Films with (100) faces: density of states near the Fermi level and work function

Please find below the density of states near the Fermi level and work function of 8 films with (100) faces, which I calculated with PBE in SIESTA 5.4.2. The calculations used crystal structures that had previously been relaxed with PBEsol.

```
crystal        crystal structure    film  DOS within 0.2 eV of the Fermi level (states/eV per atom)  work function (eV)
FeCo2Ni2(100)               C2/m  10.6 Å                                                      1.146                 4.2
FeCo(100)                   Cmmm   6.9 Å                                                      0.979                 3.6
IrO2(100)                 rutile   9.0 Å                                                      0.708                 6.2
TaSiAs(100)               P4/nmm   7.0 Å                                                      0.626                 4.3
TiSi2(100)                  Fddd   4.8 Å                                                      0.618                 3.7
WSiGe(100)                  I4mm   4.9 Å                                                      0.474                 4.6
Al6In(100)                  C2/m   4.7 Å                                                      0.437                 3.9
Cu2AgSn(100)              Pmn2_1   8.9 Å                                                      0.286                 4.4
```

There is no evident connection between the work function and the density of states near the Fermi level among these crystals. In the table, IrO2(100) has the largest work function and FeCo(100) the smallest work function, with values of 6.2 eV and 3.6 eV respectively.